Debye temperature and mean nearest-neighbour distance across crystals of space group R3m that contain antimony

The table below lists the Debye temperature and mean nearest-neighbour distance of 11 crystals of space group R3m that contain antimony, all calculated with PET-OMAD-S in UPET.

| crystal | elastic Debye temperature (K) | mean nearest-neighbour distance (Å) |
|---|---|---|
| B5SbAs2P2 | 637.5 | 2.016 |
| B2SbAs | 496.9 | 2.116 |
| Al5SbAs2P2 | 369.1 | 2.425 |
| Ga8SbP5N2 | 348.4 | 2.217 |
| Al5SbAs4 | 336.6 | 2.475 |
| Ga3Sb2P5 | 329.1 | 2.419 |
| Ga5SbAs2P2 | 313.7 | 2.412 |
| Al3GaSb2As2 | 295.9 | 2.517 |
| In5SbAs2P2 | 233.8 | 2.602 |
| In4SbAs2P | 225.0 | 2.628 |
| Ga6InSb7 | 223.9 | 2.656 |

Of all the crystals listed, B5SbAs2P2 has the highest Debye temperature and Ga6InSb7 the lowest Debye temperature: 637.5 K and 223.9 K, respectively. Crystals with a larger mean nearest-neighbour distance mostly have a lower Debye temperature, though not in every case. Al5SbAs2P2 doesn't fit that tendency. Its mean nearest-neighbour distance is larger than that of Ga5SbAs2P2 (2.425 Å against 2.412 Å), yet its Debye temperature is higher (369.1 K against 313.7 K). The mean Debye temperature is 227.6 K among the 3 crystals that contain indium and 390.9 K among the remaining ones.